Calculated density of states near the Fermi level and distance to the site's neighbours of point defects in crystals that contain aluminium

Below are density of states near the Fermi level and distance to the site's neighbours for 14 point defects in crystals that contain aluminium. These are calculated values, obtained with PBEsol in CP2K.

```json
[
  {"crystal": "La3Al11", "crystal structure": "Immm", "defect": "11.1% Hf", "DOS within 0.4 eV of the Fermi level (states/eV per atom)": 0.39, "mean distance to neighbours (Å)": 3.36},
  {"crystal": "LuAl2", "crystal structure": "cubic Laves", "defect": "Ca-doped, cell of 24 atoms", "DOS within 0.4 eV of the Fermi level (states/eV per atom)": 0.49, "mean distance to neighbours (Å)": 3.28},
  {"crystal": "CaAl2", "crystal structure": "cubic Laves", "defect": "12.5% Zr", "DOS within 0.4 eV of the Fermi level (states/eV per atom)": 0.45, "mean distance to neighbours (Å)": 3.26},
  {"crystal": "Ba5Al5Pb", "crystal structure": "P-6m2", "defect": "In-doped, cell of 33 atoms", "DOS within 0.4 eV of the Fermi level (states/eV per atom)": 0.49, "mean distance to neighbours (Å)": 2.85},
  {"crystal": "Al", "crystal structure": "fcc", "defect": "6.25% Ta", "DOS within 0.4 eV of the Fermi level (states/eV per atom)": 0.45, "mean distance to neighbours (Å)": 2.84},
  {"crystal": "TiTaAl6", "crystal structure": "P4/mmm", "defect": "W-doped, cell of 32 atoms", "DOS within 0.4 eV of the Fermi level (states/eV per atom)": 0.29, "mean distance to neighbours (Å)": 2.81},
  {"crystal": "AlCu", "crystal structure": "C2/m", "defect": "20% Hg", "DOS within 0.4 eV of the Fermi level (states/eV per atom)": 0.24, "mean distance to neighbours (Å)": 2.78},
  {"crystal": "NbAl6W", "crystal structure": "P4/mmm", "defect": "8.33% Zn", "DOS within 0.4 eV of the Fermi level (states/eV per atom)": 0.33, "mean distance to neighbours (Å)": 2.77},
  {"crystal": "AlGaSbP", "crystal structure": "R3m", "defect": "Sn-doped, cell of 28 atoms", "DOS within 0.4 eV of the Fermi level (states/eV per atom)": 0.16, "mean distance to neighbours (Å)": 2.76},
  {"crystal": "AlCuPt2", "crystal structure": "P4/mmm", "defect": "25% Ag", "DOS within 0.4 eV of the Fermi level (states/eV per atom)": 0.21, "mean distance to neighbours (Å)": 2.75},
  {"crystal": "AlBSb2", "crystal structure": "R3m", "defect": "Hg-doped, cell of 28 atoms", "DOS within 0.4 eV of the Fermi level (states/eV per atom)": 0.16, "mean distance to neighbours (Å)": 2.71},
  {"crystal": "Al2CoRu", "crystal structure": "R-3m", "defect": "6.25% Sn", "DOS within 0.4 eV of the Fermi level (states/eV per atom)": 0.62, "mean distance to neighbours (Å)": 2.60},
  {"crystal": "Al2Cu", "crystal structure": "I4/mcm", "defect": "25% Ir", "DOS within 0.4 eV of the Fermi level (states/eV per atom)": 0.38, "mean distance to neighbours (Å)": 2.55},
  {"crystal": "AlW3C2", "crystal structure": "P6_3/mmc", "defect": "16.7% Cr", "DOS within 0.4 eV of the Fermi level (states/eV per atom)": 0.66, "mean distance to neighbours (Å)": 1.91}
]
```

We find no clear trend of the density of states near the Fermi level with the distance to the site's neighbours in this set. With 2.60 Å and 2.55 Å, the distances to the site's neighbours of Al2CoRu with 6.25% Sn and Al2Cu with 25% Ir nearly match. Their densities of states near the Fermi level, 0.62 states/eV per atom and 0.38 states/eV per atom, do not.